The minimum direct gaps of crystals that contain indium

For 8 crystals that contain indium, the minimum direct gaps were calculated with r2SCAN, using GPAW, and are collected in the table below. The geometry of each crystal was taken from a previous relaxation with PBEsol. Note on the mass column: these values follow from the formulas and are not calculated results.

```
crystal     structure  minimum direct gap (eV)  mean atomic mass (u)
In2AsP            R3m                     0.51                    84
In2AsP          F-43m                     0.55                    84
AlInAsP          P3m1                     1.73                    62
CsKInAgCl6     P4/nmm                     1.40                    61
GaInN2          P-4m2                     0.70                    53
Al2GaInP4          Cm                     2.07                    45
In2Ge2O7         C2/m                     2.69                    44
InAlN2         P4/mmm                     3.04                    42
```

- Of the crystals in the table, InAlN2 has the largest minimum direct gap (3.04 eV) and In2AsP (R3m) has the smallest minimum direct gap (0.51 eV).
- As a tendency, a higher mean atomic mass goes with a smaller minimum direct gap. A few crystals may depart from it.
- Not every pair follows the tendency. AlInAsP has the higher mean atomic mass (62 u, compared with 53 u for GaInN2), yet its minimum direct gap is larger (1.73 eV, compared with 0.70 eV).

Some of these crystals exist only on paper, and calculations like these do not show which of them can be made.